Comparing point defects in crystals that contain hafnium by change in volume per atom and distance to the site's neighbours

For 8 point defects in crystals that contain hafnium we calculated the change in volume per atom and distance to the site's neighbours with PET-OMat-S in UPET 0.3.1, and the results are in the table below.

| crystal | crystal structure | defect | change in volume (%) | mean distance to neighbours (Å) |
|---|---|---|---|---|
| Hf2Cu | I4/mmm | Mn-doped, cell of 27 atoms | -2.03 | 2.93 |
| Hf3N4 | Fd-3m | Al-doped, cell of 28 atoms | -1.51 | 2.01 |
| Zr3HfCN3 | Amm2 | Ti-doped, cell of 32 atoms | -0.90 | 2.26 |
| SrHfO3 | I4/mcm | Ca-doped, cell of 30 atoms | -0.89 | 2.70 |
| Hf2MoSiC4 | P3m1 | Ta-doped, cell of 32 atoms | -0.77 | 2.07 |
| HfAlN | Pmn2_1 | 25% C | 0.24 | 2.03 |
| HfTaSi | Amm2 | 8.33% Y | 1.02 | 2.97 |
| ZrHfSi2O8 | I-4m2 | Ga-doped, cell of 36 atoms | 2.15 | 1.81 |

We see no clear connection between the distance to the site's neighbours and the change in volume per atom here. The distance to the site's neighbours ranges from 1.81 Å for Ga-doped ZrHfSi2O8 up to 2.97 Å for HfTaSi with 8.33% Y.